Listed here are 10 point defects in crystals that contain hydrogen with their substitution energy and gap between filled and empty levels. The values were calculated with PBE, using SIESTA 5.4.2.

<table>
<tr><th>crystal</th><th>crystal structure</th><th>defect</th><th>substitution energy (eV)</th><th>gap between filled and empty levels (eV)</th></tr>
<tr><td>NaAgH2O2</td><td>P2_12_12</td><td>Hg-doped, cell of 36 atoms</td><td>-0.28</td><td>0.0</td></tr>
<tr><td>NaHF2</td><td>R-3m</td><td>Li-doped, cell of 32 atoms</td><td>-0.05</td><td>6.9</td></tr>
<tr><td>CsHSO4</td><td>P2_1/c</td><td>F-doped, cell of 28 atoms</td><td>0.34</td><td>1.2</td></tr>
<tr><td>Zr2HCl</td><td>P-4m2</td><td>Ti-doped, cell of 32 atoms</td><td>0.34</td><td>0.0</td></tr>
<tr><td>CsAlH4</td><td>Pnma</td><td>Co-doped, cell of 24 atoms</td><td>0.78</td><td>2.2</td></tr>
<tr><td>Ba3Na2SrLi2H12</td><td>P-4m2</td><td>Mg-doped, cell of 40 atoms</td><td>0.88</td><td>0.0</td></tr>
<tr><td>Sc2H3F3</td><td>R32</td><td>O-doped, cell of 32 atoms</td><td>2.54</td><td>0.7</td></tr>
<tr><td>Li2PtH4</td><td>I4/mmm</td><td>In-doped, cell of 28 atoms</td><td>3.17</td><td>0.0</td></tr>
<tr><td>RbNaH2O2</td><td>Pm</td><td>N-doped, +1% biaxial strain in the (001) plane, cell of 36 atoms</td><td>4.50</td><td>0.9</td></tr>
<tr><td>InHO2</td><td>Pmn2_1</td><td>P-doped, cell of 32 atoms</td><td>5.51</td><td>0.6</td></tr>
</table>

Across the table, the gap between filled and empty levels does not follow the substitution energy in any evident way. No crystal in the table exceeds the substitution energy of P-doped InHO2, which is 5.51 eV, and none falls below that of Hg-doped NaAgH2O2, which is -0.28 eV. Only neutral defects are treated, and the energies refer to atoms exchanged with the pure elements.